## Crystals of three elements and their calculated minimum direct gaps

These 6 crystals of three elements are listed with their minimum direct gaps, which we calculated with r2SCAN+D3(BJ) in VASP 6.6.1. The atoms sit where a prior PBE relaxation put them. Mean atomic mass is read off the composition, so it is not a result of the runs.

| crystal | structure | mean atomic mass (u) | minimum direct gap (eV) |
|---|---|---|---|
| NaHO | Cmcm | 13.3 | 3.42 |
| LiCuH2 | P6_3/mmc | 18.1 | 0.37 |
| Li3CuO3 | P4_2/mnm | 18.9 | 1.48 |
| RbNa3O2 | P6/mmm | 31.1 | 0.28 |
| CuSbS2 | Pnma | 62.4 | 1.04 |
| Cs4I3Br | Im-3m | 124.0 | 4.42 |

In this table, minimum direct gap and mean atomic mass show no clear relation. The largest minimum direct gap belongs to Cs4I3Br, at 4.42 eV, and the smallest minimum direct gap to RbNa3O2, at 0.28 eV.